Calculated minimum direct gaps for crystals of space group I-4m2 that contain phosphorus

Below are 11 crystals of space group I-4m2 that contain phosphorus. Their minimum direct gaps come from calculations with HSE06, run in VASP. The crystal structures were relaxed beforehand with PBE, a different method from the one used for these values. Unlike the other columns, the mean atomic mass was not computed. It is simply read off from the formula.

\begin{tabular}{lrr}
\hline
crystal & minimum direct gap (eV) & mean atomic mass (u) \\
\hline
Al3As2P & 2.556 & 43.63 \\
Ga3AsP2 & 1.996 & 57.67 \\
AlIn2P3 & 1.973 & 58.26 \\
Al3P2N & 1.603 & 26.15 \\
Al3Sb2P & 1.524 & 59.24 \\
Ga3As2P & 1.484 & 65.00 \\
Ga5As4P & 1.274 & 67.93 \\
AlIn2SbP2 & 1.012 & 73.39 \\
In3AsP2 & 0.831 & 80.22 \\
In5As2P3 & 0.741 & 81.69 \\
In3As2P & 0.468 & 87.55 \\
\hline
\end{tabular}

The largest minimum direct gap in this set belongs to Al3As2P, and the smallest minimum direct gap belongs to In3As2P. Their values are 2.556 eV and 0.468 eV. The mean atomic mass and the minimum direct gap tend to move in opposite directions. A crystal with a higher mean atomic mass usually has a smaller minimum direct gap. The tendency does not hold everywhere. Take Ga3AsP2 and Al3P2N. The mean atomic mass of Ga3AsP2 is 57.67 u and that of Al3P2N is 26.15 u, so Ga3AsP2 has the higher mean atomic mass. Even so, the minimum direct gap of Ga3AsP2 is larger than that of Al3P2N, 1.996 eV compared with 1.603 eV.